Here are 8 crystals that contain cadmium. The shear modulus, band gap, bulk modulus and minimum optical phonon frequency in each row come from PBE+D3(BJ) calculations run in VASP.

| crystal | structure | shear modulus (GPa) | band gap (eV) | bulk modulus (GPa) | min. optical phonon at Γ (cm⁻¹) |
|---|---|---|---|---|---|
| Mg2CdCl6 | C2/m | 12 | 4.17 | 22 | 49.3 |
| MgCdCl4 | P2/m | 11 | 3.84 | 22 | 64.7 |
| ZnCdCl4 | P2/m | 11 | 3.69 | 23 | 54.8 |
| CdCl2 | CdI2 type | 10 | 3.50 | 22 | 130.4 |
| CdHgBr4 | C2/m | 8 | 1.78 | 19 | 34.4 |
| CdGeBr6 | R3 | 7 | 1.29 | 14 | 41.2 |
| CdHgI4 | C2/m | 7 | 1.09 | 18 | 30.2 |
| CdSe | wurtzite | 13 | 0.62 | 50 | 27.9 |

- The minimum optical phonon frequency ranges from 27.9 cm⁻¹ for CdSe up to 130.4 cm⁻¹ for CdCl2.
- Crystals with a larger band gap mostly have a higher minimum optical phonon frequency too.
- CdCl2 and Mg2CdCl6 are one counterexample. The band gap of Mg2CdCl6 (4.17 eV) is larger than that of CdCl2 (3.50 eV), but the minimum optical phonon frequency of Mg2CdCl6 (49.3 cm⁻¹) is lower than that of CdCl2 (130.4 cm⁻¹).
- If we group by whether the crystals contain chlorine, the 4 that do average 74.8 cm⁻¹ in minimum optical phonon frequency, and the others 33.4 cm⁻¹.